Films that contain nitrogen: ionisation energy, electron affinity and minimum direct gap

The following 9 films that contain nitrogen were calculated with PBE+D3 in SIESTA 5.4.2, and the table gives their ionisation energy, electron affinity and minimum direct gap. Geometry relaxation had been carried out with PBE and was not repeated here.

```
crystal,crystal structure,film,ionisation energy (eV),electron affinity (eV),minimum direct gap (eV)
Al2InN3(11-20),P3m1,8.1 Å,5.06,3.971,1.091
Si3N4(0001),P6_3/m,4.4 Å,5.80,4.638,1.239
NaGeN(11-20),P6_3mc,7.8 Å,2.80,1.982,0.823
AlN(11-20),wurtzite,4.7 Å,5.33,3.257,2.068
Mg2SiSnN4(100),I-4,4.7 Å,4.26,3.524,0.874
GaAlN2(010),Cm,4.8 Å,5.36,3.785,1.578
GaN(10-10),wurtzite,11.2 Å,5.54,4.017,1.595
ZnGeN2(100),Pna2_1,13.8 Å,5.22,4.138,1.081
AlCuNCl(11-20),P3m1,6.5 Å,5.15,3.598,1.593
```

The electron affinity ranges from 1.982 eV for NaGeN(11-20) to 4.638 eV for Si3N4(0001). A higher ionisation energy mostly goes with a larger electron affinity in this set. AlN(11-20) and Al2InN3(11-20) do not follow this tendency. AlN(11-20) has the higher ionisation energy (5.33 eV against 5.06 eV), but its electron affinity (3.257 eV) is smaller than that of Al2InN3(11-20) (3.971 eV).